This table gives formation energy, volume per atom, density and density of states near the Fermi level for 11 crystals that contain rhodium. The values are not measured. They were calculated with PBEsol, using ABINIT.

| crystal | structure | formation energy (eV/atom) | volume per atom (Å³) | density (g/cm³) | DOS within 0.2 eV of the Fermi level (states/eV per atom) |
|---|---|---|---|---|---|
| CoRh | R-3m | 0.091 | 12.3 | 10.95 | 1.507 |
| CuRh | WC type | 0.114 | 12.7 | 10.88 | 1.367 |
| RhRu3 | P-6m2 | -0.003 | 13.4 | 12.59 | 0.839 |
| Rh3Ru7 | P-6m2 | 0.002 | 13.4 | 12.59 | 0.980 |
| RhIr3 | P-6m2 | 0.060 | 14.0 | 20.15 | 1.296 |
| TiRh | R-3m | -0.477 | 14.9 | 8.43 | 0.971 |
| RhMo3 | P-6m2 | 0.146 | 15.0 | 10.83 | 0.994 |
| TiNbRhMo | F-43m | -0.414 | 15.3 | 9.19 | 0.506 |
| LiMgRhSn | F-43m | -0.539 | 16.0 | 6.57 | 0.412 |
| ScRhGe | P-62m | -1.036 | 16.1 | 7.59 | 0.413 |
| YRh | CsCl type | -0.806 | 19.4 | 8.22 | 0.523 |

In general, the density of states near the Fermi level is higher where the formation energy is higher, although there are exceptions. The tendency does not hold for RhMo3 and CoRh. For RhMo3, the formation energy is 0.146 eV/atom and the density of states near the Fermi level is 0.994 states/eV per atom. For CoRh, they are 0.091 eV/atom and 1.507 states/eV per atom. So RhMo3 has the higher formation energy but the lower density of states near the Fermi level. The highest formation energy in the table belongs to RhMo3 (0.146 eV/atom), and the lowest to ScRhGe (-1.036 eV/atom).